The table that follows reports the electron–phonon coupling constant and volume per atom of 11 crystals that contain carbon, each calculated with PBEsol in the unnamed code.

\begin{tabular}{lrr}
\hline
crystal & electron–phonon coupling λ & volume per atom (Å³) \\
\hline
Ta2GaC (P6\_3/mmc) & 0.39 & 14.0 \\
WMoC (P3m1) & 0.49 & 12.3 \\
Zr4CN3 (Pm-3m) & 0.55 & 12.0 \\
Zr2TaC2N (P3m1) & 0.76 & 11.9 \\
VWC (Pmn2\_1) & 0.38 & 11.4 \\
TaMoC2 (P-6) & 0.81 & 11.3 \\
HfTaNb2C4 (I-4m2) & 0.67 & 11.3 \\
HfTaNb2C4 (P4/mmm) & 0.69 & 11.3 \\
TaNbCN (R3m) & 0.76 & 10.8 \\
TaWC2 (Imm2) & 0.62 & 10.8 \\
TaNb4CN4 (P3m1) & 0.20 & 10.8 \\
\hline
\end{tabular}

Within this table, the volume per atom and the electron–phonon coupling constant show no clear relation to each other. The electron–phonon coupling constant ranges from 0.20 for TaNb4CN4 up to 0.81 for TaMoC2. VWC and TaMoC2 have nearly the same volume per atom (11.4 Å³ and 11.3 Å³), but their electron–phonon coupling constant differs clearly, at 0.38 and 0.81.